### Density of states near the Fermi level, change in volume per atom, distance to the site's neighbours and substitution energy of point defects in crystals that contain silicon

For 16 point defects in crystals that contain silicon, the table gives the density of states near the Fermi level, change in volume per atom, distance to the site's neighbours and substitution energy that r2SCAN calculations in the unnamed plane-wave code yield.

| crystal | crystal structure | defect | DOS within 0.4 eV of the Fermi level (states/eV per atom) | change in volume (%) | mean distance to neighbours (Å) | substitution energy (eV) |
|---|---|---|---|---|---|---|
| Ni4Si3Ge | R3 | Sb-doped, cell of 32 atoms | 0.383 | 2.638 | 2.5601 | 1.655 |
| BaSi2 | P6/mmm | K-doped, cell of 36 atoms | 0.521 | -0.439 | 3.5179 | 1.467 |
| TiTaSi4 | Amm2 | Mo-doped, cell of 30 atoms | 0.381 | 0.227 | 2.6517 | 1.411 |
| TaSiC2 | P3m1 | Ga-doped, cell of 48 atoms | 0.207 | 0.718 | 2.0502 | 1.397 |
| YSi2 | I4_1/amd | Zr-doped, cell of 30 atoms | 0.406 | -1.298 | 3.0208 | 1.033 |
| Pt2Si3 | P6_3/mmc | Fe-doped, cell of 30 atoms | 0.266 | -1.882 | 2.3512 | 0.890 |
| HfNi2Si2 | I4/mmm | Ge-doped, cell of 45 atoms | 0.508 | 0.449 | 2.3149 | 0.748 |
| CoPtSi4 | R-3m | Fe-doped, cell of 24 atoms | 0.231 | -0.074 | 2.3034 | 0.662 |
| Co3NiSi8 | Pmmm | Ga-doped, cell of 24 atoms | 0.278 | 1.132 | 2.3842 | 0.659 |
| HfSi2 | Cmcm | Nb-doped, cell of 30 atoms | 0.273 | -0.836 | 2.7519 | 0.634 |
| TiSi | Cmmm | Ta-doped, cell of 32 atoms | 0.544 | 0.615 | 2.7678 | 0.628 |
| Fe6Si | R-3m | Ru-doped, cell of 28 atoms | 0.589 | 1.170 | 2.5159 | 0.374 |
| SiGe4Sn5 | R3m | Sb-doped, cell of 30 atoms | 0.134 | 0.813 | 2.8277 | 0.330 |
| ZrTiSi2 | Pmc2_1 | As-doped, cell of 32 atoms | 0.351 | 0.359 | 2.6855 | 0.187 |
| Si3Ge2SnC2 | P3m1 | B-doped, cell of 32 atoms | 0.082 | 0.298 | 1.9830 | -1.264 |
| Ba5Si3 | P4/ncc | As-doped, cell of 32 atoms | 0.474 | -0.208 | 2.5134 | -1.612 |

We find no clear pattern between the distance to the site's neighbours and the change in volume per atom in these crystals. The smallest change in volume per atom belongs to Fe-doped Pt2Si3 (-1.882 %), the largest change in volume per atom to Sb-doped Ni4Si3Ge (2.638 %). On average, the change in volume per atom is 1.406 % for the 3 crystals that contain nickel and -0.041 % for the rest. The defect energies refer to neutral defects, with atoms exchanged with the pure elements.